## Results for distance to the site's neighbours and change in volume per atom of point defects in crystals that contain silicon

Below, 8 point defects in crystals that contain silicon are listed together with their distance to the site's neighbours and change in volume per atom, which were obtained from PBEsol calculations in CP2K.

\begin{tabular}{lrrrr}
\hline
crystal & crystal structure & defect & mean distance to neighbours (Å) & change in volume (\%) \\
\hline
Co3NiSi8 & Pmmm & Fe-doped, cell of 24 atoms & 2.30 & 0.259 \\
Si & diamond & Ir-doped, cell of 54 atoms & 2.32 & -0.277 \\
Si5Sn & P3m1 & 20\% Ga & 2.44 & 2.232 \\
SrAg2Si2 & I4/mmm & 10\% Cu & 2.47 & -1.339 \\
Si3Sn & P2/m & 4.17\% P & 2.49 & -0.464 \\
CoSi & P2\_13 & 25\% Al & 2.54 & 2.458 \\
SrSi2 & I4\_1/amd & Ba-doped, cell of 30 atoms & 3.32 & 1.239 \\
BaSi2 & P6/mmm & Ca-doped, cell of 36 atoms & 3.37 & -1.305 \\
\hline
\end{tabular}

The distance to the site's neighbours does not follow the change in volume per atom in any clear way here. For CoSi with 25% Al a change in volume per atom of 2.458 % was obtained, the largest in the set, and for SrAg2Si2 with 10% Cu one of -1.339 %, the smallest.